**Crystals of three elements: volume per atom and isotopically pure lattice thermal conductivity at 300 K**

Listed below are volume per atom and isotopically pure lattice thermal conductivity at 300 K of 9 crystals of three elements. All values were calculated with PET-OMat-S+D3(BJ) using UPET.

| crystal | structure | volume per atom (Å³) | lattice thermal conductivity at 300 K, single isotopes (W/(m K)) |
|---|---|---|---|
| AlBN2 | R3m | 8.2 | 33.0 |
| NbFeSb | half-Heusler | 17.1 | 30.4 |
| TaFeSb | half-Heusler | 17.1 | 27.5 |
| VFeSb | half-Heusler | 15.6 | 24.9 |
| ZnAl2S4 | spinel | 17.7 | 13.3 |
| ScAuGe | half-Heusler | 20.0 | 13.1 |
| AlGaO3 | R3m | 10.5 | 8.3 |
| Mg3ZnTe4 | P-43m | 31.8 | 7.9 |
| CaMg2Bi2 | P-3m1 | 29.3 | 3.9 |

Where the volume per atom is larger, the isotopically pure lattice thermal conductivity at 300 K is mostly lower. The tendency fails for NbFeSb and AlGaO3: volume per atom 17.1 Å³ against 10.5 Å³, isotopically pure lattice thermal conductivity at 300 K 30.4 W/(m K) against 8.3 W/(m K). The crystal with the larger volume per atom, NbFeSb, has the higher isotopically pure lattice thermal conductivity at 300 K. The isotopically pure lattice thermal conductivity at 300 K is highest for AlBN2 and lowest for CaMg2Bi2. The isotopically pure lattice thermal conductivity at 300 K averages 27.6 W/(m K) among the 3 crystals that contain iron and 13.2 W/(m K) among the rest.